**Table of formation energy, volume per atom and density for crystals of two elements**

Using LDA as implemented in CP2K 2026.2, the formation energy, volume per atom and density of 9 crystals of two elements were calculated. The results are shown below.

| crystal | formation energy (eV/atom) | volume per atom (Å³) | density (g/cm³) |
|---|---|---|---|
| NiSb2 (Pnnm) | -0.1473 | 20.3 | 8.2 |
| Ga5Hg (P-6m2) | 0.0852 | 18.5 | 8.2 |
| In4O3 (P2_1/m) | -1.1240 | 16.3 | 7.4 |
| SnSe2 (P6_3/mmc) | -0.1286 | 23.7 | 6.5 |
| SiGe7 (P3m1) | 0.0115 | 21.5 | 5.2 |
| MnAs (zinc blende) | 0.3461 | 20.9 | 5.2 |
| ZnAl (Cmmm) | 0.0853 | 15.4 | 5.0 |
| CaGa2 (I4_1/amd) | -0.5395 | 21.2 | 4.7 |
| TiSi (Cmmm) | -0.6005 | 13.8 | 4.6 |

No clear connection between the volume per atom and the density can be seen among these crystals. Density equals the mean atomic mass divided by the volume per atom. With the mass in u and the volume in Å³, multiplying by 1.6605 gives the density in g/cm³.